The ionisation energy, electron affinity and minimum direct gap given here for 12 films that contain aluminium come from HSE06 calculations in VASP. The structures used here are those relaxed with PBEsol.

```json
[
  {"crystal": "AlGaPN(11-20)", "crystal structure": "P3m1", "film": "5.2 Å", "ionisation energy (eV)": 5.8, "electron affinity (eV)": 3.68, "minimum direct gap (eV)": 2.49},
  {"crystal": "Al2AsP(11-20)", "crystal structure": "P3m1", "film": "9.8 Å", "ionisation energy (eV)": 6.0, "electron affinity (eV)": 3.69, "minimum direct gap (eV)": 2.47},
  {"crystal": "Al3AsP2(100)", "crystal structure": "–", "film": "8 Å, As at the surface", "ionisation energy (eV)": 6.2, "electron affinity (eV)": 4.12, "minimum direct gap (eV)": 2.37},
  {"crystal": "InAlN2(110)", "crystal structure": "I-42d", "film": "10.0 Å", "ionisation energy (eV)": 6.0, "electron affinity (eV)": 3.90, "minimum direct gap (eV)": 2.36},
  {"crystal": "AlGa4As4P(100)", "crystal structure": "I-4m2", "film": "4.0 Å", "ionisation energy (eV)": 5.8, "electron affinity (eV)": 3.43, "minimum direct gap (eV)": 2.35},
  {"crystal": "AlAs(110)", "crystal structure": "zinc blende", "film": "8.0 Å", "ionisation energy (eV)": 5.9, "electron affinity (eV)": 4.04, "minimum direct gap (eV)": 2.35},
  {"crystal": "AlGa2In2P5(010)", "crystal structure": "Imm2", "film": "7.9 Å", "ionisation energy (eV)": 5.7, "electron affinity (eV)": 3.91, "minimum direct gap (eV)": 2.28},
  {"crystal": "AlSb(11-20)", "crystal structure": "–", "film": "11 Å, Sb at the surface", "ionisation energy (eV)": 5.4, "electron affinity (eV)": 3.72, "minimum direct gap (eV)": 1.94},
  {"crystal": "AlGaSbP(11-20)", "crystal structure": "P3m1", "film": "8.2 Å", "ionisation energy (eV)": 5.4, "electron affinity (eV)": 3.60, "minimum direct gap (eV)": 1.93},
  {"crystal": "Al2BiAs(11-20)", "crystal structure": "P3m1", "film": "8.5 Å", "ionisation energy (eV)": 5.0, "electron affinity (eV)": 3.52, "minimum direct gap (eV)": 1.62},
  {"crystal": "Sc5Al3In2N10(11-20)", "crystal structure": "–", "film": "8 Å, In at the surface", "ionisation energy (eV)": 4.2, "electron affinity (eV)": 2.97, "minimum direct gap (eV)": 1.40},
  {"crystal": "AlGa2Sb3(100)", "crystal structure": "Imm2", "film": "8.7 Å", "ionisation energy (eV)": 5.0, "electron affinity (eV)": 3.77, "minimum direct gap (eV)": 1.38}
]
```

The ionisation energy is highest for Al3AsP2(100) and lowest for Sc5Al3In2N10(11-20), at 6.2 eV and 4.2 eV. The minimum direct gap mostly follows the ionisation energy, being larger in crystals whose ionisation energy is higher. InAlN2(110) is an exception: its ionisation energy is higher than that of AlGaPN(11-20) (6.0 eV against 5.8 eV), yet its minimum direct gap is smaller (2.36 eV against 2.49 eV). Mean ionisation energy: 5.8 eV for the 6 crystals that contain phosphorus, 5.2 eV for the rest.